# Calculated work function and mean nearest-neighbour distance of films with (001) faces

Listed here are the work function and mean nearest-neighbour distance of 11 films with (001) faces. Each value was computed with LDA in VASP.

| crystal | crystal structure | film | work function (eV) | mean nearest-neighbour distance (Å) |
|---|---|---|---|---|
| Cd2Pb3S5(001) | – | 15 Å, Cd at the surface | 5.2 | 2.73 |
| Ag(001) | – | 12 Å, Ag at the surface | 4.7 | 2.81 |
| Pt(001) | fcc | 15.6 Å | 6.0 | 2.74 |
| GdSb(001) | rock salt | 9.2 Å | 4.2 | 3.02 |
| NiSi(001) | Pnma | 5.5 Å | 4.5 | 2.21 |
| AlMoSi(001) | – | 8 Å, Al at the surface | 3.5 | 2.57 |
| Zr2Au(001) | I4/mmm | 11.4 Å | 4.2 | 2.91 |
| Al(001) | fcc | 10.0 Å | 4.5 | 2.82 |
| Ru(001) | fcc | 5.6 Å | 5.3 | 2.60 |
| LiAgPd(001) | – | 9 Å, Li at the surface | 3.2 | 2.57 |
| MnFeSe2(001) | – | 10 Å, Fe at the surface | 4.8 | 2.41 |

At 6.0 eV, the work function of Pt(001) is the largest here. The work function of LiAgPd(001), 3.2 eV, is the smallest. In this table, the mean nearest-neighbour distance does not clearly track the work function.